Values of defect formation energy, outward shift of the neighbours and maximum shift of a host atom for sulfur vacancies

The following 17 sulfur vacancies are shown with defect formation energy, outward shift of the neighbours and maximum shift of a host atom. The calculations used SevenNet-0 and were run in SevenNet.

| crystal | crystal structure | defect | defect formation energy (eV) | mean outward shift of neighbours (Å) | max. shift of a host atom (Å) |
|---|---|---|---|---|---|
| CsLiSO4 | P6_3 | S vacancy, cell of 27 atoms | 14.01 | −0.224 | 0.5 |
| CaSO4 | Cmcm | S vacancy, cell of 35 atoms | 13.79 | −0.172 | 0.2 |
| BaPbS2O8 | Pmc2_1 | S vacancy (site 2 of 2), cell of 23 atoms | 8.59 | −0.428 | 2.0 |
| Zn3SeS2 | P3m1 | S vacancy (site 2 of 4), cell of 35 atoms | 3.97 | −0.218 | 0.5 |
| Zn2SeS | Cm | S vacancy (site 1 of 3), cell of 35 atoms | 3.63 | −0.022 | 0.6 |
| Al2SeS | – | S vacancy, sheet, cell of 35 atoms | 2.61 | −0.150 | 0.3 |
| ZnCd3S4 | Cm | S vacancy (site 1 of 4), cell of 31 atoms | 2.54 | 0.081 | 0.6 |
| VWS4 | – | S vacancy (next to 2 V and 1 W), sheet, cell of 35 atoms | 2.26 | 0.096 | 0.1 |
| Ga8Se5S3 | – | S vacancy (site 1 of 3), sheet, cell of 31 atoms | 2.05 | −0.180 | 0.3 |
| Ga2NiS4 | – | S vacancy (3-fold site), sheet, cell of 27 atoms | 1.79 | −0.401 | 0.4 |
| ZnHgS2 | Cm | S vacancy (site 4 of 6), cell of 35 atoms | 1.51 | −0.009 | 0.8 |
| Cd2SeS | R-3m | S vacancy, cell of 27 atoms | 1.41 | 0.184 | 0.2 |
| Pb6Te2Se3S | P3m1 | S vacancy, cell of 47 atoms | 1.35 | 0.082 | 0.1 |
| Pb3SeS2 | P-3m1 | S vacancy (site 2 of 2), cell of 35 atoms | 1.31 | 0.103 | 0.1 |
| InCuSeS | R3m | S vacancy, cell of 27 atoms | 1.16 | 0.276 | 1.1 |
| MgS | rock salt | S vacancy, cell of 31 atoms | 0.84 | 0.143 | 0.1 |
| ScInS3 | P6_3/mmc | S vacancy (4-fold site), cell of 29 atoms | 0.83 | 0.394 | 0.4 |

Of these crystals, the S vacancy in CsLiSO4 has the highest defect formation energy, at 14.01 eV. The S vacancy in ScInS3 has the lowest defect formation energy, at 0.83 eV. Where the outward shift of the neighbours is larger, the defect formation energy is mostly lower. One exception is the S vacancy in Zn2SeS against the S vacancy in Ga2NiS4. The S vacancy in Zn2SeS has the larger outward shift of the neighbours (−0.022 Å against −0.401 Å), but its defect formation energy is higher: 3.63 eV against 1.79 eV.